This table covers 16 single layers. The electron affinity, mean nearest-neighbour distance and minimum direct gap shown for each were computed with r2SCAN+D3(BJ), and the runs were done in VASP 6.6.1.

```
crystal    electron affinity (eV)  mean nearest-neighbour distance (Å)  minimum direct gap (eV)
AlClO                        1.26                                2.002                    7.223
AlCl3                        1.94                                2.319                    6.347
As2S3                        3.57                                2.264                    2.743
W2Se3S                       3.69                                2.468                    1.742
Tl2O                         3.80                                2.534                    1.228
B2AsN                        3.86                                1.593                    1.539
GeP                          3.92                                2.334                    2.164
Mo2TeS3                      4.02                                2.448                    1.618
AsPTe3                       4.07                                2.639                    0.857
WMo3S8                       4.26                                2.401                    1.829
As2Se3                       4.34                                2.470                    1.050
InSiTe3                      4.35                                2.569                    1.174
PdPt3S8                      5.16                                2.384                    1.591
AgNO2                        5.22                                1.469                    1.974
Hf4TiSe10                    5.33                                2.629                    0.442
TiZnAs2S8                    5.51                                2.198                    0.695
```

Of all the crystals listed, AlClO has the largest minimum direct gap (7.223 eV) and Hf4TiSe10 the smallest (0.442 eV). As a rule, the electron affinity is smaller where the minimum direct gap is larger, with some exceptions. Compare AgNO2 and Tl2O. The minimum direct gap is larger for AgNO2 (1.974 eV against 1.228 eV), but the electron affinity of AgNO2 is larger (5.22 eV against 3.80 eV), contrary to the trend. Comparing WMo3S8 with B2AsN gives a further exception. The minimum direct gap is larger for WMo3S8 (1.829 eV against 1.539 eV), but the electron affinity of WMo3S8 is larger (4.26 eV against 3.86 eV).